The table lists density and maximum zone-centre phonon frequency without LO shift for 10 crystals of two elements. All values were calculated with PET-OMAD-S in UPET.

| crystal | density (g/cm³) | max. phonon at Γ, no LO shift (cm⁻¹) |
|---|---|---|
| AuC6 (P6/mmm) | 5.1 | 1571.06 |
| SnC (P6_3mc) | 6.8 | 642.21 |
| Ge9Pb (C2) | 7.3 | 182.21 |
| SnO2 (P4_2/nmc) | 7.3 | 703.93 |
| TaSe4 (P4/mcc) | 7.5 | 222.49 |
| InHg (R-3m) | 10.7 | 133.80 |
| IrSe2 (Pa-3) | 10.8 | 236.68 |
| Zn3Au (Cu3Au type) | 11.2 | 185.20 |
| AgW2 (Fmmm) | 16.5 | 182.37 |
| HfW (CsCl type) | 16.8 | 164.94 |

The maximum zone-centre phonon frequency without LO shift ranges from 133.80 cm⁻¹ for InHg to 1571.06 cm⁻¹ for AuC6. Where the maximum zone-centre phonon frequency without LO shift is higher, the density is usually lower. The trend is not followed by IrSe2 and Ge9Pb. The maximum zone-centre phonon frequency without LO shift of IrSe2 is higher (236.68 cm⁻¹, against 182.21 cm⁻¹ for Ge9Pb), while the density of IrSe2, at 10.8 g/cm³, is higher than the 7.3 g/cm³ of Ge9Pb. For Zn3Au and AgW2, the maximum zone-centre phonon frequency without LO shift is nearly identical (185.20 cm⁻¹, 182.37 cm⁻¹), while the density is clearly different (11.2 g/cm³, 16.5 g/cm³).